## Films that contain selenium and their electron affinity, band gap and mean nearest-neighbour distance

Each row is one of 16 films that contain selenium, and the columns give its electron affinity, band gap and mean nearest-neighbour distance as calculated with PBEsol using VASP 6.6.1.

```
crystal          crystal structure                     film  electron affinity (eV)  band gap (eV)  mean nearest-neighbour distance (Å)
Ti4SeO7(100)                     –  12 Å, Se at the surface                    5.35           1.15                                 1.88
Hg5TeSe4(100)                I-4m2                    8.8 Å                    4.68           0.46                                 2.62
MgZnSe2(10-10)              P6_3mc                   10.6 Å                    4.65           1.44                                 2.43
Bi2Se3(100)                   Pnma                    5.8 Å                    4.52           0.96                                 2.75
In2SeS(100)                 Pmn2_1                    4.0 Å                    4.24           1.23                                 2.58
CdSe(110)              zinc blende                    6.5 Å                    4.16           1.46                                 2.59
Cd5TeSe2S2(100)               Imm2                    6.4 Å                    4.06           1.60                                 2.55
ZnSe(110)              zinc blende                   12.2 Å                    3.96           1.70                                 2.41
ScTlSe2(11-20)                R-3m                    5.9 Å                    3.88           0.56                                 2.73
Pb4Te2SeS(010)                C2/m                    8.8 Å                    3.78           0.95                                 2.86
ZrSe2(100)                  Pca2_1                   10.0 Å                    3.31           0.80                                 2.58
Mg2SeS(010)                   Pmmn                   21.3 Å                    3.11           1.88                                 2.60
BaSe(001)                rock salt                    9.8 Å                    2.45           1.79                                 3.24
Na4SeS(101)                 P4/mmm                   15.3 Å                    1.83           2.18                                 2.84
CsRbSe(100)                 P4/nmm                    5.7 Å                    1.41           1.63                                 3.36
Rb2Se(111)            antifluorite                   13.8 Å                    1.31           1.79                                 3.44
```

Among these crystals, Ti4SeO7(100) has the smallest mean nearest-neighbour distance (1.88 Å) and Rb2Se(111) the largest (3.44 Å). As a rule, the larger the mean nearest-neighbour distance, the smaller the electron affinity, though not without exceptions. One pair that goes against it is Hg5TeSe4(100) (mean nearest-neighbour distance 2.62 Å, electron affinity 4.68 eV) and ZnSe(110) (mean nearest-neighbour distance 2.41 Å, electron affinity 3.96 eV). Hg5TeSe4(100) has the larger mean nearest-neighbour distance, yet its electron affinity is larger. Likewise, Bi2Se3(100) has a larger mean nearest-neighbour distance than ZrSe2(100) (2.75 Å and 2.58 Å), while its electron affinity is larger (4.52 eV and 3.31 eV).